The table collects calculated substitution energy, change in volume per atom and distance to the site's neighbours for 9 phosphorus-doped crystals. The method was r2SCAN, and the unnamed program.

```
crystal	crystal structure	defect	substitution energy (eV)	change in volume (%)	mean distance to neighbours (Å)
Ga7Sb6As	R3m	P-doped, cell of 42 atoms	-0.308	-1.66	2.4230
Si3GeSn	R3m	P-doped, cell of 30 atoms	0.541	-0.21	2.4413
Y3BiO3	C2/m	P-doped, cell of 28 atoms	4.015	3.99	2.6735
TaN	WC type	P-doped, cell of 36 atoms	3.133	2.71	2.3429
Ge	R-3	P-doped, cell of 32 atoms	0.344	0.02	2.4522
Cu3AsS4	I-42m	P-doped, cell of 32 atoms	-0.580	-1.28	2.1050
HfTaNb4N6	Amm2	P-doped, cell of 24 atoms	3.560	4.35	2.3719
BiVO4	I4_1/a	P-doped, cell of 24 atoms	0.769	2.05	2.5163
TiFe4Si3	P4/mmm	P-doped, cell of 32 atoms	1.156	-0.17	2.3439
```

- The highest substitution energy in the table belongs to P-doped Y3BiO3, at 4.015 eV, and the lowest to P-doped Cu3AsS4, at -0.580 eV.
- There is a tendency for substitution energy and change in volume per atom to go together: a higher substitution energy generally comes with a larger change in volume per atom.
- Compare P-doped Ga7Sb6As with P-doped Cu3AsS4. The substitution energy of P-doped Ga7Sb6As is -0.308 eV, that of P-doped Cu3AsS4 -0.580 eV, and yet the change in volume per atom of P-doped Ga7Sb6As (-1.66 %) is smaller than that of P-doped Cu3AsS4 (-1.28 %).